## Comparing density and volume per atom across crystals that contain indium

The table gives calculated density and volume per atom for 10 crystals that contain indium. The calculations were done in VASP at the revPBE+D3(BJ) level. Unlike the other columns, the mean atomic mass is taken from the formula and not from the calculations.

| crystal | structure | density (g/cm³) | volume per atom (Å³) | mean atomic mass (u) |
|---|---|---|---|---|
| InP | zinc blende | 4.79 | 25.28 | 72.90 |
| InAs | zinc blende | 5.58 | 28.25 | 94.87 |
| InSe | P-6m2 | 5.60 | 28.74 | 96.90 |
| InSe | R3m | 5.61 | 28.68 | 96.90 |
| InP | rock salt | 6.05 | 20.02 | 72.90 |
| InSe | C2/m | 6.40 | 25.14 | 96.90 |
| InAs | rock salt | 7.01 | 22.46 | 94.87 |
| In3As | Cu3Au type | 7.31 | 23.83 | 104.85 |
| In2Au | antifluorite | 10.02 | 23.56 | 142.20 |
| InPd | CsCl type | 10.79 | 17.02 | 110.62 |

- Most of the time, the crystals whose density is higher are the ones whose volume per atom is smaller.
- One case that goes against this is In3As compared with InP (rock salt). With a density of 7.31 g/cm³ against 6.05 g/cm³, In3As has the higher density, but its volume per atom of 23.83 Å³ is larger than the 20.02 Å³ of InP (rock salt).
- Why is In3As denser than InP (rock salt) when its atoms have more room? Its mean atomic mass of 104.85 u is larger than the 72.90 u of InP (rock salt), and that is enough to outweigh the larger volume per atom.
- InSe (P-6m2) and InP (zinc blende) also break the pattern: InSe (P-6m2) has the higher density (5.60 g/cm³ against 4.79 g/cm³), yet its volume per atom of 28.74 Å³ is larger than the 25.28 Å³ of InP (zinc blende).
- Density is the mean atomic mass over the volume per atom. For InSe (P-6m2) the volume per atom is larger than for InP (zinc blende), but the mean atomic mass is also larger (96.90 u against 72.90 u), and this explains why InSe (P-6m2) ends up denser.